**Crystals of four elements and their calculated density and mean nearest-neighbour distance**

The density and mean nearest-neighbour distance given here for 9 crystals of four elements were obtained by calculation, with PBEsol as the method and GPAW as the code. The mean atomic mass listed here is derived from the formula, not computed by the workflow.

| crystal | mean atomic mass (u) | density (g/cm³) | mean nearest-neighbour distance (Å) |
|---|---|---|---|
| Zn2Hg2TeSe3 (Pm) | 112.1 | 6.91 | 2.518 |
| Ag2HgSnTe4 (Fmm2) | 130.7 | 6.63 | 2.747 |
| ZrNb2RuSi4 (Pm) | 61.3 | 6.73 | 2.522 |
| SiPbN2F2 (Cmmm) | 50.2 | 7.13 | 1.897 |
| Mg3SiGe2N6 (P31m) | 27.5 | 3.93 | 1.828 |
| Cu6BiSbTe8 (Amm2) | 108.3 | 6.55 | 2.574 |
| K2OsBr2Cl4 (Imm2) | 63.3 | 3.97 | 2.608 |
| AlIn2SbAs2 (Imm2) | 88.0 | 5.18 | 2.595 |
| Si3GeSn2N8 (Pm) | 36.2 | 4.81 | 1.806 |

- The two properties tend to move together: where the mean atomic mass is higher, the mean nearest-neighbour distance is usually larger too.
- The tendency does not hold for Zn2Hg2TeSe3 and K2OsBr2Cl4. Here the crystal with the higher mean atomic mass is Zn2Hg2TeSe3 (112.1 u against 63.3 u), but the mean nearest-neighbour distance of Zn2Hg2TeSe3 (2.518 Å) is smaller than that of K2OsBr2Cl4 (2.608 Å).
- Of the crystals in the table, Ag2HgSnTe4 has the largest mean nearest-neighbour distance, at 2.747 Å, and Si3GeSn2N8 the smallest mean nearest-neighbour distance, at 1.806 Å.